Here you will find 12 crystals of space group P-43m with their band gap and volume per atom, each value calculated using HSE06 as implemented in the unnamed code.

| crystal | band gap (eV) | volume per atom (Å³) |
|---|---|---|
| ScB3N4 | 4.223 | 7.723 |
| B4As3N | 0.926 | 11.375 |
| ZnGa3N4 | 0.000 | 11.537 |
| Zr3TiNi4Ge4 | 0.818 | 16.158 |
| Ti4NiPt3Ge4 | 1.072 | 16.726 |
| Pt4Si3Ge5 | 0.000 | 17.190 |
| Cu4SeO | 2.370 | 17.838 |
| In7Au4Sb | 0.000 | 24.194 |
| MgCd3Se4 | 1.977 | 28.309 |
| Mg3CdTe4 | 2.702 | 34.135 |
| Hg3PbTe4 | 0.405 | 38.528 |
| Na3VTe4 | 1.997 | 54.265 |

At 54.265 Å³, Na3VTe4 tops the table in volume per atom, while ScB3N4 sits at the bottom with 7.723 Å³. The band gap does not appear to depend in any clear way on the volume per atom for these crystals. If you separate out the 3 crystals that contain tellurium, their mean volume per atom comes to 42.309 Å³. The remaining crystals have a mean of 16.783 Å³.